**Elastic constant C12, maximum zone-centre phonon frequency without LO shift and elastic constant C44 across a set of crystals of space group P3m1**

We start from 11 crystals of space group P3m1. For each of them the table gives the elastic constant C12, maximum zone-centre phonon frequency without LO shift and elastic constant C44, calculated at the PET-OMat-S level with UPET 0.3.1.

```
crystal      C12 (GPa)  max. phonon at Γ, no LO shift (cm⁻¹)  C44 (GPa)
AgAu3Pd            117                                   169        2.7
Hf2GeSn             64                                   179       19.2
MgCd5Te3Se3         32                                   245       11.7
Co7Cu3             139                                   295       57.6
Mn2CdHgS4           48                                   298       14.6
In4SbP3             36                                   301       21.6
ScAlAs2             40                                   318        6.5
CoNi3SiGe          212                                   364       51.7
AlIn2BAs4           43                                   569       26.9
HfCrCN             147                                   772      162.9
AlGa2B3N6          172                                  1162      121.2
```

In most cases, the crystal with the higher elastic constant C44 also has the higher maximum zone-centre phonon frequency without LO shift. Compare Hf2GeSn with ScAlAs2. Although Hf2GeSn has the higher elastic constant C44 of the two (19.2 GPa against 6.5 GPa), its maximum zone-centre phonon frequency without LO shift of 179 cm⁻¹ is lower than the 318 cm⁻¹ of ScAlAs2. Another case that goes against the trend involves Co7Cu3 and In4SbP3. Although the elastic constant C44 of Co7Cu3 (57.6 GPa) is higher than that of In4SbP3 (21.6 GPa), the maximum zone-centre phonon frequency without LO shift of Co7Cu3 (295 cm⁻¹) is lower than that of In4SbP3 (301 cm⁻¹). The elastic constant C44 ranges from 2.7 GPa for AgAu3Pd to 162.9 GPa for HfCrCN.